Exercise: lattice parameter b, volume per atom and maximum atomic spin moment for a set of crystals of space group P2/m

Consider the following 6 crystals of space group P2/m. Their lattice parameter b, volume per atom and maximum atomic spin moment were calculated using VASP 6.6.1 at the rVV10 level, and the results are given in the table. The mean atomic mass column is obtained from the formula alone, not from the computed results.

| crystal | b (Å) | mean atomic mass (u) | volume per atom (Å³) | max. spin moment of an atom (μB) |
|---|---|---|---|---|
| MnFeH4O4 | 3.313 | 17.88 | 8.72 | 4.50 |
| FeNiH4O4 | 3.228 | 18.26 | 8.15 | 3.64 |
| FePtH4O4 | 3.387 | 31.90 | 9.03 | 3.56 |
| TiFeTe4 | 3.849 | 102.35 | 26.53 | 1.62 |
| VSnAs2Cl2 | 3.309 | 65.07 | 22.86 | 0.93 |
| PtMoSe4 | 3.616 | 101.15 | 22.39 | 0.33 |

The largest lattice parameter b in the table belongs to TiFeTe4, at 3.849 Å, and the smallest to FeNiH4O4, at 3.228 Å. Crystals with a larger lattice parameter b tend, on the whole, to have a higher mean atomic mass as well.

This does not hold for every pair. Although the lattice parameter b of MnFeH4O4 (3.313 Å) is larger than that of FeNiH4O4 (3.228 Å), the mean atomic mass of MnFeH4O4 is lower: 17.88 u against 18.26 u. Taking the 3 crystals that contain oxygen on their own, we find a mean lattice parameter b of 3.309 Å. For the remainder the mean is 3.591 Å. A near match in lattice parameter b between MnFeH4O4 and VSnAs2Cl2 (3.313 Å against 3.309 Å) does not carry over to the mean atomic mass, which is 17.88 u for MnFeH4O4 and 65.07 u for VSnAs2Cl2.